## Films that contain aluminium: surface energy, band gap and electron affinity

The table below lists the surface energy, band gap and electron affinity of 10 films that contain aluminium. All values were calculated with PBEsol in VASP.

```
crystal             crystal structure   film  surface energy (J/m²)  band gap (eV)  electron affinity (eV)
Al2CdSnSb4(010)                    Cm  9.0 Å                    0.5          0.310                     4.4
Sc2AlGaN4(11-20)                 P3m1  5.0 Å                    1.7          1.700                     2.7
Al5As3P2(11-20)                   R3m  5.9 Å                    0.9          0.253                     5.2
Al2AsN(010)                        Cm  7.1 Å                    0.6          0.536                     3.9
Al2In3Sb4As(11-20)                R3m  4.4 Å                    0.4          1.280                     3.8
AlGa3AsP3(11-20)                  R3m  3.9 Å                    0.7          1.780                     3.8
AlGa3In2N6(10-10)                P31m  4.9 Å                    1.7          0.719                     4.5
AlIn4Sb5(100)                    Imm2  9.1 Å                    0.5          0.724                     3.9
ScAlGaN3(110)                    I4mm  4.3 Å                    1.1          1.277                     2.9
AlGa2In2As5(11-20)                R3m  8.2 Å                    0.6          1.029                     4.0
```

At the top end, the electron affinity of Al5As3P2(11-20) was 5.2 eV. At the bottom end was Sc2AlGaN4(11-20), with an electron affinity of 2.7 eV. Crystals with a larger electron affinity tended to have a smaller band gap.

AlGa3AsP3(11-20) and ScAlGaN3(110) went against this. With 3.8 eV, AlGa3AsP3(11-20) had a larger electron affinity than ScAlGaN3(110), which had 2.9 eV. Even so, the band gap of AlGa3AsP3(11-20), 1.780 eV, was larger than that of ScAlGaN3(110), 1.277 eV. Splitting the table into the 4 crystals that contain nitrogen and the rest gave a mean electron affinity of 3.5 eV for the first group and 4.2 eV for the second.